## Table of formation energy, minimum optical phonon frequency and mean nearest-neighbour distance for crystals that contain arsenic

For 16 crystals that contain arsenic, we calculated the formation energy, minimum optical phonon frequency and mean nearest-neighbour distance with LDA in CP2K, and the results are gathered in the table below. The mean atomic mass is simply worked out from the formula, so it is not a result of the calculations.

| crystal | structure | formation energy (eV/atom) | min. optical phonon at Γ (cm⁻¹) | mean nearest-neighbour distance (Å) | mean atomic mass (u) |
|---|---|---|---|---|---|
| AlSb2As3 | P3m1 | 0.0447 | -25 | 2.5621 | 82.5 |
| AlGaB2As4 | P-42m | -0.0248 | 104 | 2.1934 | 52.3 |
| GaTlAsP | Pmm2 | -0.0663 | 47 | 2.4504 | 95.0 |
| In4SbAs2P | Pmm2 | -0.1698 | 41 | 2.5990 | 95.2 |
| GaCuAsCl | R3m | -0.1806 | 65 | 2.4930 | 60.9 |
| GaIn2SbAs2 | Imm2 | -0.1966 | 52 | 2.5309 | 95.2 |
| Al3BiAsP | Imm2 | -0.3071 | 59 | 2.4628 | 66.0 |
| Al2SbAs | Pmn2_1 | -0.3265 | 62 | 2.4869 | 62.7 |
| Cd2AsCl | P3m1 | -0.3688 | 28 | 2.5861 | 83.8 |
| Al3SbAs2 | Imm2 | -0.3798 | 76 | 2.4693 | 58.8 |
| GaAlAs2 | P-4m2 | -0.4124 | 82 | 2.4352 | 61.6 |
| GaBAsN | R3m | -0.4293 | 131 | 1.7803 | 42.4 |
| Al2AsP | P-4m2 | -0.5619 | 119 | 2.3812 | 40.0 |
| CaSiAs2 | I-42d | -0.5858 | 61 | 2.4689 | 54.5 |
| CsKCa2As2 | Pmmm | -0.6758 | 10 | 3.0884 | 67.0 |
| AlBAsN | R3m | -0.7522 | 156 | 1.7770 | 31.7 |

- There is a general tendency for the minimum optical phonon frequency to be lower in crystals whose mean atomic mass is higher.
- Compare GaIn2SbAs2 with CsKCa2As2. Although the mean atomic mass of GaIn2SbAs2 (95.2 u) is higher than that of CsKCa2As2 (67.0 u), the minimum optical phonon frequency of GaIn2SbAs2 (52 cm⁻¹) is higher than that of CsKCa2As2 (10 cm⁻¹).
- A similar case involves In4SbAs2P and AlSb2As3. Comparing the two, In4SbAs2P has the higher mean atomic mass at 95.2 u, whereas AlSb2As3 has 82.5 u. Even so, the minimum optical phonon frequency of In4SbAs2P is higher than that of AlSb2As3, 41 cm⁻¹ against -25 cm⁻¹.
- The minimum optical phonon frequency ranges from -25 cm⁻¹ for AlSb2As3 up to 156 cm⁻¹ for AlBAsN.

The negative values in the phonon table should not be read literally. They represent imaginary frequencies, which signal that this form of the structure is not stable. Calculations of this kind do not tell us whether all of these crystals can actually be made. Some of them exist only on paper.